Listing of bulk modulus and formation energy for crystals that contain tantalum

Runs with PET-MAD-S 1.6 in UPET give the bulk modulus and formation energy of 16 crystals that contain tantalum shown below. The mean atomic mass is not a calculated result. It follows from the formula.

```
crystal,structure,mean atomic mass (u),bulk modulus (GPa),formation energy (eV/atom)
TaNb3Sb4,Pmm2,118.34,116.0,-0.141
TaNb3Bi2As2,Cm,128.43,133.7,-0.221
TaWSi3Ge,Cm,86.95,168.8,-0.242
Ta2Si3Ge,Amm2,86.46,152.9,-0.287
Ti4Ta2WMoSi8,Amm2,66.11,159.4,-0.330
TiTaAl6,Cmmm,48.84,111.6,-0.408
TaW3C2N2,Cm,98.06,297.9,-0.486
HfTaSi2,P2_1/m,103.90,172.2,-0.681
TaNbS8,P422,53.03,65.6,-0.702
Ta5VC6,Pmmm,85.65,254.3,-0.704
Ta5VC6,C2/m,85.65,252.5,-0.706
Hf2Ta3C5,I4/mmm,95.99,241.9,-0.894
TaNbCN,P4/mmm,74.97,247.6,-0.896
Hf2TiTaNbC5,Imm2,73.88,245.3,-0.974
Ta2VN3,R32,75.81,338.4,-1.368
TaNb4N5,Cm,62.26,265.2,-1.369
```

As a rule, where the bulk modulus is higher, the formation energy is lower. Compare TaWSi3Ge with TaNbS8: the bulk modulus of TaWSi3Ge is higher at 168.8 GPa (against 65.6 GPa), but its formation energy of -0.242 eV/atom is higher than the -0.702 eV/atom of TaNbS8. Another case: TaW3C2N2 shows a higher bulk modulus than Hf2Ta3C5 does (297.9 GPa and 241.9 GPa), and still its formation energy, at -0.486 eV/atom, is higher than the -0.894 eV/atom of Hf2Ta3C5. Of all entries, Ta2VN3 has the highest bulk modulus, 338.4 GPa, and TaNbS8 the lowest, 65.6 GPa. The 4 crystals that contain nitrogen have a mean bulk modulus of 287.3 GPa, the rest 172.8 GPa.